### Crystals of space group P6_3/mmc that contain boron: Poisson's ratio and mean nearest-neighbour distance

The 6 crystals of space group P6_3/mmc that contain boron in the table come with their Poisson's ratio and mean nearest-neighbour distance. These are PET-OMAD-S results from UPET 0.3.1. The column for mean atomic mass comes from the formula alone.

| crystal | Poisson's ratio | mean atomic mass (u) | mean nearest-neighbour distance (Å) |
|---|---|---|---|
| ReB2 | 0.1880 | 69.3 | 1.955 |
| MoB2 | 0.2042 | 39.2 | 1.930 |
| Nb2BAs | 0.2424 | 67.9 | 2.369 |
| OsB2 | 0.2638 | 70.6 | 1.970 |
| InGeB | 0.3547 | 66.1 | 2.454 |
| InSiB | 0.3858 | 51.2 | 2.386 |

The Poisson's ratio ranges from 0.1880 for ReB2 to 0.3858 for InSiB. On the whole, the mean nearest-neighbour distance is larger in crystals whose Poisson's ratio is higher. The tendency does not hold for MoB2 compared with ReB2. MoB2 has the higher Poisson's ratio, 0.2042 against 0.1880. Its mean nearest-neighbour distance of 1.930 Å is still smaller than the 1.955 Å of ReB2.